For this report, 13 point defects in crystals that contain oxygen were studied. Their maximum atomic spin moment and gap between filled and empty levels, as calculated with r2SCAN in the unnamed plane-wave code, are shown in the table. The crystal structures used here had been relaxed beforehand with a different method, LDA.

| crystal | crystal structure | defect | max. spin moment of an atom (μB) | gap between filled and empty levels (eV) |
|---|---|---|---|---|
| Ta3NbO10 | Pm | Nb interstitial, cell of 29 atoms | 0.132 | 0.0 |
| ScZnInO4 | R3m | Sc vacancy, cell of 27 atoms | 0.372 | 0.0 |
| YScAl2O6 | R3 | Hg-doped, cell of 40 atoms | 0.149 | 0.0 |
| BaTiO3 | Amm2 | Ti vacancy, +2.4% biaxial strain in the (001) plane, cell of 29 atoms | 0.395 | 0.0 |
| Ba3GeO5 | I4/mcm | Ba vacancy (8-fold site), cell of 35 atoms | 0.517 | 0.0 |
| Ti2NbVO8 | Cm | Pb-doped, cell of 36 atoms | 1.177 | 0.0 |
| TiO2 | P4_2/mnm | Fe-doped, cell of 24 atoms | 3.042 | 0.2 |
| BaSrTiSnO6 | Pmm2 | H interstitial, cell of 31 atoms | 0.336 | 0.3 |
| ZrGeO4 | F222 | N-doped, +1.5% biaxial strain in the (110) plane, cell of 30 atoms | 0.523 | 0.7 |
| ZrO2 | P4_2/nmc | N-doped, cell of 24 atoms | 0.564 | 0.8 |
| La2O3 | C2/m | N-doped, −2.4% biaxial strain in the (10-10) plane, cell of 40 atoms | 0.656 | 1.0 |
| HfMnO3 | R3c | O vacancy, cell of 39 atoms | 3.991 | 1.3 |
| SiO2 | P3_121 | H interstitial, cell of 28 atoms | 0.077 | 1.6 |

In this table, there is no clear relation between the gap between filled and empty levels and the maximum atomic spin moment.